### Crystals that contain silicon and their mean nearest-neighbour distance, median optical transition energy, onset of strong absorption and refractive index at 589 nm

The mean nearest-neighbour distance, median optical transition energy, onset of strong absorption and refractive index at 589 nm of 8 crystals that contain silicon were calculated with HSE06 in VASP, and the results are collected in the following table.

| crystal | mean nearest-neighbour distance (Å) | median optical transition energy (eV) | onset of absorption above 10 per μm (eV) | refractive index at 589 nm |
|---|---|---|---|---|
| CdCu2SiTe4 (Aem2) | 2.586 | 4.645 | 2.097 | 3.5 |
| CdCu2SiTe4 (I-42m) | 2.592 | 4.655 | 2.256 | 3.4 |
| CdCu2SiTe4 (I-4) | 2.595 | 4.707 | 2.118 | 3.4 |
| MgSiAs2 (I-42d) | 2.421 | 5.077 | 3.015 | 3.2 |
| MgSiP2 (I-42d) | 2.320 | 5.628 | 3.553 | 2.9 |
| ZnCuAgSiSe4 (I-4) | 2.382 | 6.061 | 2.990 | 2.8 |
| SiC (P3m1) | 1.881 | 8.889 | 5.714 | 2.5 |
| MgSiO3 (R-3) | 1.808 | 15.623 | 8.835 | 1.7 |

A larger mean nearest-neighbour distance is, for most entries, accompanied by a lower onset of strong absorption. One exception concerns CdCu2SiTe4 (I-42m) and CdCu2SiTe4 (Aem2). The mean nearest-neighbour distance is larger for CdCu2SiTe4 (I-42m) (2.592 Å) than for CdCu2SiTe4 (Aem2) (2.586 Å), whereas the onset of strong absorption is higher for CdCu2SiTe4 (I-42m) (2.256 eV) than for CdCu2SiTe4 (Aem2) (2.097 eV). With 2.595 Å, CdCu2SiTe4 (I-4) has the largest mean nearest-neighbour distance of all entries, whereas the mean nearest-neighbour distance of MgSiO3, 1.808 Å, is the smallest.